Using MACE-MPA-0 in MACE, we computed the distance to the site's neighbours and change in volume per atom of 7 point defects in crystals that contain sulfur. The table summarizes these results.

\begin{tabular}{lrrrr}
\hline
crystal & crystal structure & defect & mean distance to neighbours (Å) & change in volume (\%) \\
\hline
CdCu2SiS4 & Pmn2\_1 & Ag-doped, cell of 32 atoms & 2.5667 & -0.3 \\
PtS & P4\_2/mmc & 25\% P & 2.3199 & -0.8 \\
KYS2 & R-3m & Cl-doped, cell of 52 atoms & 2.9489 & 0.1 \\
ZnS & R3m & 6.67\% B & 1.9784 & -3.6 \\
Mo6SnS8 & R-3 & 12.5\% Se & 2.5174 & 1.4 \\
Zn4SeS3 & P-43m & Fe-doped, cell of 32 atoms & 2.3620 & -0.3 \\
CdS & zinc blende & Br-doped, cell of 32 atoms & 2.9020 & 1.6 \\
\hline
\end{tabular}

In most cases, the crystals with a larger distance to the site's neighbours also have a larger change in volume per atom. The trend does not hold for Ag-doped CdCu2SiS4 and Mo6SnS8 with 12.5% Se. Ag-doped CdCu2SiS4 has a distance to the site's neighbours of 2.5667 Å, which is larger than the 2.5174 Å of Mo6SnS8 with 12.5% Se. Its change in volume per atom of -0.3 % is still smaller than the 1.4 % of Mo6SnS8 with 12.5% Se. Among these crystals, the distance to the site's neighbours is largest for Cl-doped KYS2 (2.9489 Å). It is smallest for ZnS with 6.67% B (1.9784 Å).